The following data cover 6 crystals of space group Fm-3m that contain copper. For each crystal they give the lattice parameter a and density of states near the Fermi level, calculated with LDA in VASP.

| crystal | a (Å) | DOS within 0.2 eV of the Fermi level (states/eV per atom) |
|---|---|---|
| Sr2CuWO6 | 7.815 | 0.223 |
| InCu7 | 7.293 | 0.232 |
| Ni6Cu2C | 7.082 | 0.967 |
| Cu3Sb | 6.075 | 0.314 |
| Cu3Sn | 5.997 | 0.202 |
| AlCu3 | 5.711 | 0.258 |

At 7.815 Å, the lattice parameter a of Sr2CuWO6 is the largest in the set. At 5.711 Å, that of AlCu3 is the smallest. No systematic trend links the density of states near the Fermi level to the lattice parameter a in this set.